In this example we consider 14 crystals of space group Cm. For each of them the Poisson's ratio, mean nearest-neighbour distance and Young's modulus were calculated at the PET-MAD-S 1.6 level using UPET, and the results are collected in the following table.

| crystal | Poisson's ratio | mean nearest-neighbour distance (Å) | Young's modulus (GPa) |
|---|---|---|---|
| Cd10Te8SeS | 0.36 | 2.76 | 34 |
| Cd3Hg2Te4S | 0.36 | 2.72 | 35 |
| ZnCd2HgSe4 | 0.35 | 2.56 | 46 |
| Ga4Te2Se3S | 0.21 | 2.42 | 47 |
| Mg2SeS | 0.34 | 2.48 | 49 |
| Pb6Te3Se2S | 0.28 | 3.11 | 56 |
| GaIn4Sb5 | 0.28 | 2.76 | 58 |
| Zn6Se5S | 0.30 | 2.42 | 76 |
| SiGe6Sn4C | 0.25 | 2.31 | 93 |
| GaSi11 | 0.28 | 2.47 | 119 |
| Ir3Te5Se | 0.27 | 2.61 | 120 |
| YGaN2 | 0.33 | 2.01 | 132 |
| TaNbAsP | 0.24 | 2.55 | 249 |
| VWSi3Ge | 0.17 | 2.57 | 358 |

Broadly speaking, the Poisson's ratio decreases as the Young's modulus increases in this set, so that a higher Young's modulus generally means a lower Poisson's ratio. The trend does not hold for YGaN2 and Ga4Te2Se3S. Although the Young's modulus of YGaN2 is higher (132 GPa compared with 47 GPa), its Poisson's ratio of 0.33 is higher than the 0.21 of Ga4Te2Se3S. Of the crystals in the table, 3 contain cadmium. Their mean Poisson's ratio is 0.36, whereas the remaining crystals have a mean of 0.27.